# Crystals that contain hafnium compared by formation energy and band gap

This table gives calculated values of the formation energy and band gap for 13 crystals that contain hafnium, obtained with rSCAN in GPAW.

| crystal | structure | formation energy (eV/atom) | band gap (eV) |
|---|---|---|---|
| HfO2 | fluorite | −3.7513 | 4.318 |
| HfSnO4 | Cmmm | −2.8395 | 3.098 |
| Ba4Zr2HfTiO12 | I4mm | −3.5475 | 3.093 |
| KLaHfTiO6 | F-43m | −3.3715 | 2.857 |
| HfGeO4 | Cmmm | −2.7332 | 2.170 |
| HfSeO | half-Heusler | −1.6348 | 1.335 |
| HfRhSb | half-Heusler | −1.0491 | 1.227 |
| HfRhP | half-Heusler | −1.1080 | 1.211 |
| HfRhBi | half-Heusler | −0.7393 | 0.593 |
| Hf2SiN4 | spinel | −1.4191 | 0.000 |
| HfH2 | fluorite | −0.5536 | 0.000 |
| HfC | rock salt | −1.1477 | 0.000 |
| HfSiC2 | P-4m2 | −0.0952 | 0.000 |

The 6 crystals that contain oxygen have a mean band gap of 2.812 eV. For the others the mean is 0.433 eV. Sorted by band gap, the crystals fall roughly into the reverse order by formation energy. A larger band gap usually comes with a lower formation energy. Compare HfRhSb (band gap 1.227 eV, formation energy −1.0491 eV/atom) with Hf2SiN4 (band gap 0.000 eV, formation energy −1.4191 eV/atom). The band gap is larger for HfRhSb, but the formation energy is higher, contrary to the tendency.